### Calculated density of states near the Fermi level, density, mean nearest-neighbour distance and lattice parameter b of crystals of space group Cmcm that contain rhenium

For 6 crystals of space group Cmcm that contain rhenium, density of states near the Fermi level, density, mean nearest-neighbour distance and lattice parameter b were calculated with r2SCAN in VASP 6.6.1 and are tabulated below.

```
crystal  DOS within 0.2 eV of the Fermi level (states/eV per atom)  density (g/cm³)  mean nearest-neighbour distance (Å)    b (Å)
AlRe3                                                          0.7           16.570                                 2.61  10.9956
Re3B                                                           0.5           19.146                                 2.23   9.3531
GaRe3                                                          0.5           17.606                                 2.62  11.3453
ReB                                                            0.4           16.184                                 2.03   9.1131
YRe2SiC                                                        0.4           10.714                                 2.20  10.8600
Re3C                                                           0.3           19.250                                 2.16   9.2701
```

The lattice parameter b spans from 9.1131 Å for ReB to 11.3453 Å for GaRe3. A larger mean nearest-neighbour distance mostly goes with a larger lattice parameter b. One case against the tendency is Re3B versus YRe2SiC: mean nearest-neighbour distance 2.23 Å against 2.20 Å, but lattice parameter b 9.3531 Å against 10.8600 Å, so the lattice parameter b of Re3B is smaller.